# Computed change in volume per atom and density of states near the Fermi level of point defects in crystals that contain oxygen

We run PBEsol calculations in the unnamed code on 9 point defects in crystals that contain oxygen and collect their change in volume per atom and density of states near the Fermi level in the table below.

```
crystal	crystal structure	defect	change in volume (%)	DOS within 0.4 eV of the Fermi level (states/eV per atom)
RuO2	rutile	25% Co	-4.16	0.6
PbO2	Pnma	Al-doped, cell of 24 atoms	-2.39	0.6
Ba3SrRu4O12	Pm	Na-doped, cell of 40 atoms	-1.54	0.6
Ba2CuO3	Immm	16.7% N	0.64	0.3
CaCuO2	P4/mmm	F-doped, cell of 32 atoms	0.91	0.2
CoPtO2	R-3m	F-doped, cell of 28 atoms	1.26	0.4
Zr3O	P6_322	Cl-doped, cell of 24 atoms	3.18	0.7
IrO2	P4_2/mnm	Lu-doped, cell of 24 atoms	3.64	0.5
SrCaRu2O6	Amm2	Cl-doped, cell of 30 atoms	4.33	0.7
```

Group the 3 crystals that contain ruthenium together, and their mean density of states near the Fermi level comes to 0.6 states/eV per atom. The rest come to 0.5 states/eV per atom. In this table, change in volume per atom and density of states near the Fermi level don't track each other in any clear way.